Table of density of states near the Fermi level and mean nearest-neighbour distance for crystals that contain selenium

This table lists the density of states near the Fermi level and mean nearest-neighbour distance of 14 crystals that contain selenium, calculated with PBE in CP2K.

| crystal | DOS within 0.2 eV of the Fermi level (states/eV per atom) | mean nearest-neighbour distance (Å) |
|---|---|---|
| ScBSe3 (I-4m2) | 0.263 | 2.3302 |
| Cd4SeS3 (C2/m) | 0.067 | 2.7535 |
| MnCrSe2 (P4/mmm) | 0.414 | 2.7021 |
| LaSe (rock salt) | 0.534 | 3.0603 |
| Ir3Pb2Se2 (R-3m) | 0.316 | 2.6115 |
| La4Se3 (R-3m) | 0.828 | 3.0376 |
| AgAsSe2 (R-3m) | 0.104 | 2.7777 |
| Y4Se3 (R-3m) | 0.595 | 2.8672 |
| Cd3Te2Se (C222) | 0.011 | 2.8210 |
| CsCu4Se3 (P4/mmm) | 0.482 | 2.6268 |
| ZnPbSeS (P4/mmm) | 0.224 | 2.8462 |
| PdPtSe2 (P-3m1) | 0.505 | 2.6564 |
| GaSbSe3 (Immm) | 0.304 | 2.7460 |
| Ti2FeSe2S2 (C2/m) | 0.642 | 2.3990 |

At 3.0603 Å, the mean nearest-neighbour distance of LaSe is the largest mean nearest-neighbour distance here. The smallest mean nearest-neighbour distance is that of ScBSe3, at 2.3302 Å. Knowing the density of states near the Fermi level of a crystal here doesn't tell you much about its mean nearest-neighbour distance.